Table entries give the density of states near the Fermi level, surface energy and work function for 12 films that contain gold. These values come from PBEsol calculations carried out in the unnamed code.

```
crystal,crystal structure,film,DOS within 0.2 eV of the Fermi level (states/eV per atom),surface energy (J/m²),work function (eV)
Li2AuP(0001),P6_3/mmc,7.7 Å,0.10,0.449,1.77
NaAuPb(110),Fmmm,9.8 Å,0.30,0.490,3.32
AgAu3(010),C2/m,5.7 Å,0.36,1.228,4.85
In3Au2Sn(10-11),R-3m,12.0 Å,0.39,0.720,4.17
Tl2Au(101),I4/mcm,8.9 Å,0.41,0.438,3.79
AuSn(10-10),NiAs type,15.0 Å,0.42,0.692,4.25
LiGaAu(110),half-Heusler,10.6 Å,0.44,0.711,3.51
Cu3AuSn4(10-10),P-3m1,7.2 Å,0.53,0.914,4.28
Li2Mg4CoAu(11-20),R-3m,6.8 Å,0.63,1.026,3.81
TiAu4(101),I4/m,6.7 Å,0.70,1.725,5.11
AgAu2Pt3(010),Amm2,5.5 Å,0.79,1.569,5.34
Ta8Au(110),I4/mmm,6.8 Å,1.20,3.070,4.81
```

Where the work function is larger, the surface energy is mostly higher too. The tendency does not hold for Tl2Au(101) and NaAuPb(110). Of the two, Tl2Au(101) has the larger work function, at 3.79 eV compared with 3.32 eV. Its surface energy, however, is lower: 0.438 J/m² compared with 0.490 J/m².